**A table of densities of states near the Fermi level for crystals that contain indium**

Using GPAW at the PBEsol+SOC level, we computed the densities of states near the Fermi level of 7 crystals that contain indium. The table collects these results. A note on structures. These were relaxed with PBEsol before the calculations here. Do not count the mean atomic mass among the results. You can work it out from the formula.

| crystal | mean atomic mass (u) | DOS within 0.2 eV of the Fermi level (states/eV per atom) |
|---|---|---|
| Al3InP4 (Pm-3m) | 39.96 | 0.44 |
| InN (rock salt) | 64.41 | 0.01 |
| In3AsPN (P3m1) | 77.39 | 0.12 |
| Al3InSb4 (Pm-3m) | 85.35 | 0.51 |
| In2SbP (R-3m) | 95.59 | 0.46 |
| ScTaIn2As2 (F222) | 100.90 | 0.47 |
| InPt3 (Cu3Au type) | 175.01 | 0.70 |

In this set, InPt3 has the highest density of states near the Fermi level: 0.70 states/eV per atom. InN lies at the other end, with 0.01 states/eV per atom. The mean atomic mass and the density of states near the Fermi level tend to rise together in this table. A crystal with a higher mean atomic mass will most often have a higher density of states near the Fermi level. A few may break the pattern. The trend does not hold for every pair. Compare InN with Al3InP4. The mean atomic mass of InN is 64.41 u, that of Al3InP4 is 39.96 u. But the density of states near the Fermi level of InN is lower, at 0.01 states/eV per atom against 0.44 states/eV per atom.